### Effective electron mass and volume per atom of crystals that contain indium

The table below lists the effective electron mass and volume per atom of 7 crystals that contain indium, calculated with r2SCAN in the unnamed code. The mean atomic mass column was taken from the formula, not from the calculations.

| crystal | electron mass (mₑ) | volume per atom (Å³) | mean atomic mass (u) |
|---|---|---|---|
| Sc2GaInO6 (P-6m2) | 0.43 | 11.99 | 37.04 |
| AlInO3 (R3) | 0.31 | 10.80 | 37.96 |
| YSc3Al4In4N12 (P3m1) | 0.58 | 11.05 | 39.96 |
| YScInN3 (Imm2) | 0.42 | 12.92 | 48.45 |
| InCu7O4 (C2/m) | 0.20 | 14.14 | 51.97 |
| NaSrIn3P4 (P-43m) | 0.08 | 27.69 | 64.33 |
| ZnInAsTe (R3m) | 0.05 | 28.60 | 95.68 |

The volume per atom was largest for ZnInAsTe (28.60 Å³) and smallest for AlInO3 (10.80 Å³). In most cases, the crystals with the higher mean atomic mass also showed the larger volume per atom. Against the tendency, AlInO3 shows a higher mean atomic mass than Sc2GaInO6 (37.96 u vs. 37.04 u), while its volume per atom is smaller (10.80 Å³ vs. 11.99 Å³). The mean volume per atom was 11.99 Å³ among the 3 crystals that contain scandium and 20.31 Å³ among the rest.